The following table gathers the Poisson's ratio and mean nearest-neighbour distance of 17 crystals of space group I4mm that contain oxygen. All values come from calculations with MACE-MPA-0+D3(BJ), carried out in MACE. Calculations of this type leave open whether all the crystals listed can be made, and some of them have so far existed only on paper.

| crystal | Poisson's ratio | mean nearest-neighbour distance (Å) |
|---|---|---|
| Ti2SnPbO6 | 0.23 | 1.978 |
| AlInO2 | 0.33 | 1.997 |
| SrLi2TaNbO7 | 0.25 | 2.041 |
| Na2InAgO2 | 0.40 | 2.132 |
| BaLaGaO4 | 0.31 | 2.165 |
| Sr3HfSnO7 | 0.26 | 2.178 |
| MgSn7O8 | 0.33 | 2.189 |
| ZnSn7O8 | 0.34 | 2.198 |
| Y4Cu4SeS3O4 | 0.30 | 2.315 |
| Y2BiSb3Br2O8 | 0.28 | 2.331 |
| Y4Cu4Se3SO4 | 0.30 | 2.332 |
| ScBiSeO2 | 0.38 | 2.358 |
| Y2Bi3SbBr2O8 | 0.30 | 2.364 |
| ScBiTeO2 | 0.32 | 2.391 |
| LaY3I4O4 | 0.20 | 2.634 |
| La3YI4O4 | 0.20 | 2.679 |
| Ac4BrCl3O4 | 0.33 | 2.707 |

In the table, Ac4BrCl3O4 has the largest mean nearest-neighbour distance and Ti2SnPbO6 the smallest, with values of 2.707 Å and 1.978 Å respectively. Within this set of crystals, the Poisson's ratio and the mean nearest-neighbour distance vary without any clear connection between them.